**Crystals that contain copper, calculated mean nearest-neighbour distance and density of states near the Fermi level**

The table lists the mean nearest-neighbour distance and density of states near the Fermi level of 9 crystals that contain copper, as calculated with WC in Quantum ESPRESSO.

| crystal | mean nearest-neighbour distance (Å) | DOS within 0.2 eV of the Fermi level (states/eV per atom) |
|---|---|---|
| CaCuO2 (P4/mmm) | 2.0540 | 0.18 |
| La2CuO4 (I4/mmm) | 2.1984 | 0.12 |
| ZnCu (CsCl type) | 2.5183 | 0.24 |
| Cu3Au (Cu3Au type) | 2.6260 | 0.26 |
| AlCuAgPd (F-43m) | 2.6368 | 0.32 |
| LaCu2 (P6/mmm) | 2.6745 | 0.60 |
| CuAuSnBi (P3m1) | 2.6908 | 0.44 |
| CuAuBiSb (P3m1) | 2.6989 | 0.39 |
| Al3Cu (Cmmm) | 2.7186 | 0.35 |

For Al3Cu, a mean nearest-neighbour distance of 2.7186 Å is calculated, which is the largest in the table. The smallest mean nearest-neighbour distance is that of CaCuO2, 2.0540 Å. A tendency can be seen for the density of states near the Fermi level to be higher in crystals whose mean nearest-neighbour distance is larger. An exception is found for Al3Cu and LaCu2: the mean nearest-neighbour distance of Al3Cu is larger (2.7186 Å against 2.6745 Å), yet its density of states near the Fermi level is lower (0.35 states/eV per atom against 0.60 states/eV per atom). Although the mean nearest-neighbour distance is nearly the same for LaCu2 (2.6745 Å) and CuAuBiSb (2.6989 Å), their density of states near the Fermi level is not: 0.60 states/eV per atom for LaCu2, 0.39 states/eV per atom for CuAuBiSb.